Listed below are 11 crystals of space group Cmm2. Their formation energies were calculated in SIESTA with PBEsol. The mean atomic mass is not a calculated result. It follows from the formula.

| crystal | mean atomic mass (u) | formation energy (eV/atom) |
|---|---|---|
| Al2In2Sb3N | 82.9 | -0.059 |
| TiVW2S8 | 60.2 | -0.832 |
| Tl8Te3SeS4 | 139.1 | -0.223 |
| MgCd3Se2S2 | 72.9 | -0.783 |
| TiVW2Se8 | 91.5 | -0.424 |
| ZrCo3Ni3Si6 | 47.1 | -0.674 |
| TiVW2O8 | 49.5 | -2.464 |
| Ta2MoO8 | 53.3 | -2.591 |
| Ge2SnCO8 | 33.7 | -1.121 |
| Hg8Te3SeS4 | 137.2 | 0.066 |
| Ti2NbVO8 | 30.6 | -2.945 |

Formation energy ranges from -2.945 eV/atom for Ti2NbVO8 to 0.066 eV/atom for Hg8Te3SeS4. Where mean atomic mass is higher, formation energy is mostly higher as well. TiVW2S8 and ZrCo3Ni3Si6 go against this. TiVW2S8 has the higher mean atomic mass (60.2 u against 47.1 u) but a lower formation energy (-0.832 eV/atom against -0.674 eV/atom). The tendency also fails for Ta2MoO8 and Ge2SnCO8: with a higher mean atomic mass than Ge2SnCO8 (53.3 u against 33.7 u), Ta2MoO8 still has a lower formation energy (-2.591 eV/atom against -1.121 eV/atom). Averaged over the 4 crystals that contain oxygen, formation energy is -2.280 eV/atom. The remaining crystals average -0.418 eV/atom.